The minimum direct gaps shown here were calculated for 10 crystals of space group P-3m1 with PySCF at the HSE06 level. Structure relaxation had been done beforehand with PBEsol. Unlike the other values, the mean atomic mass comes directly from the formula.

```
crystal    minimum direct gap (eV)  mean atomic mass (u)
LiGaS2                       2.976                    35
Li2CuBr3                     3.293                    53
KTlI2                        3.508                   124
KTlBr2                       3.964                   101
Li2CuI3                      2.897                    76
ScInAg2O4                    2.940                    55
Ge2SnTe3                     0.270                   108
Pb3Se2S                      0.717                   135
KTlCl2                       4.514                    79
ScInCu2O4                    2.710                    44
```

No consistent trend connects the mean atomic masses to the minimum direct gaps in this set. KTlCl2 and Ge2SnTe3 mark the two ends of the range in minimum direct gap, with 4.514 eV and 0.270 eV.